For 12 films that contain caesium we calculated ionisation energy and surface energy with r2SCAN, using VASP, and collected the results in the table.

| crystal | crystal structure | film | ionisation energy (eV) | surface energy (J/m²) |
|---|---|---|---|---|
| CsCd4P3(11-20) | R-3m | 6.5 Å | 4.206 | 0.495 |
| CsBaI3(001) | Pnma | 10.1 Å | 5.783 | 0.155 |
| CsNa2Bi(110) | Heusler | 8.6 Å | 2.816 | 0.309 |
| Cs2SnCl6(111) | Fm-3m | 6.0 Å | 7.118 | 0.085 |
| CsH(110) | CsCl type | 7.9 Å | 2.988 | 0.201 |
| Cs2PdI6(100) | I4/mmm | 8.9 Å | 6.118 | 0.126 |
| CsCrS2(11-20) | R-3m | 7.3 Å | 3.073 | 0.379 |
| Cs3BrCl2(11-20) | P-3m1 | 9.9 Å | 5.495 | 0.199 |
| Cs2PtBr6(110) | Fm-3m | 15.6 Å | 6.645 | 0.125 |
| Cs2SnBr6(111) | Fm-3m | 12.5 Å | 6.563 | 0.080 |
| CsCl(001) | rock salt | 14.2 Å | 6.061 | 0.107 |
| CsCSN(100) | Pnma | 4.1 Å | 6.077 | 0.122 |

No crystal here exceeds the surface energy of CsCd4P3(11-20), which is 0.495 J/m², and none falls below that of Cs2SnBr6(111), which is 0.080 J/m². In most pairs, the crystal with the higher surface energy has the lower ionisation energy. The tendency does not hold for CsCd4P3(11-20) and CsNa2Bi(110). The surface energy of CsCd4P3(11-20) is higher, at 0.495 J/m² against 0.309 J/m², but its ionisation energy is higher: 4.206 eV against 2.816 eV. We find a further exception in Cs2PdI6(100) and CsCl(001). Here Cs2PdI6(100) has the higher surface energy, 0.126 J/m² versus 0.107 J/m², while its ionisation energy of 6.118 eV is higher than the value of 6.061 eV for CsCl(001). For CsH(110) and Cs3BrCl2(11-20) the surface energy is almost the same, 0.201 J/m² and 0.199 J/m², but the ionisation energies differ clearly, at 2.988 eV and 5.495 eV.